The table below covers 15 films with (100) faces. Its columns give the electron affinity, band gap and ionisation energy. None of these values was measured. They come from HISS calculations in the unnamed code. The geometry of each crystal was relaxed earlier, using HSE06.

```
crystal          crystal structure    film  electron affinity (eV)  band gap (eV)  ionisation energy (eV)
Sr2TiO4(100)                I4/mmm   3.9 Å                     0.9          4.634                   5.575
BaY2NiO5(100)                 Immm   7.5 Å                     1.3          3.946                   5.240
TeO2(100)               P2_12_12_1   4.3 Å                     1.8          5.491                   7.330
SrS3(100)                     Aea2  16.9 Å                     2.7          2.663                   5.384
Ga2O3(100)                    Pbcn   7.4 Å                     2.9          5.145                   8.070
ZnP2(100)                   Pna2_1   4.6 Å                     3.1          2.569                   5.636
Zn2GaNO2(100)               Cmc2_1  14.4 Å                     3.2          3.591                   6.746
BeAg2SnS4(100)                 I-4   5.6 Å                     3.3          3.194                   6.451
Pb7Se2S5(100)                 C2/m   8.2 Å                     3.4          1.884                   5.304
CdSn4Se5(100)                 I4/m   9.3 Å                     3.6          1.167                   4.766
InAg2BS4(100)                  I-4   8.3 Å                     3.6          2.607                   6.236
Sn2Te5(100)                   C2/m  11.7 Å                     3.7          1.527                   5.178
Cd2SiSnP4(100)                 I-4   8.6 Å                     3.9          1.663                   5.584
Cd3Hg2SeS4(100)              I-4m2   6.3 Å                     4.0          2.173                   6.201
Pb3O4(100)                    Pbam  17.0 Å                     4.3          2.611                   6.940
```

Crystals with a larger band gap tend to have a smaller electron affinity. Compare Pb3O4(100) with CdSn4Se5(100). The band gap is 2.611 eV for Pb3O4(100) and 1.167 eV for CdSn4Se5(100). By the tendency, you would expect the opposite of what we find: the electron affinity of Pb3O4(100) is larger, 4.3 eV against 3.6 eV. Among the crystals that contain oxygen, 6 in all, the mean band gap is 4.236 eV. Among the others it is 2.161 eV. The band gap of SrS3(100) is 2.663 eV, that of Pb3O4(100) is 2.611 eV. These are close. Yet the electron affinity is 2.7 eV for SrS3(100) and 4.3 eV for Pb3O4(100). Of all crystals here, TeO2(100) has the largest band gap: 5.491 eV. CdSn4Se5(100) has the smallest band gap: 1.167 eV.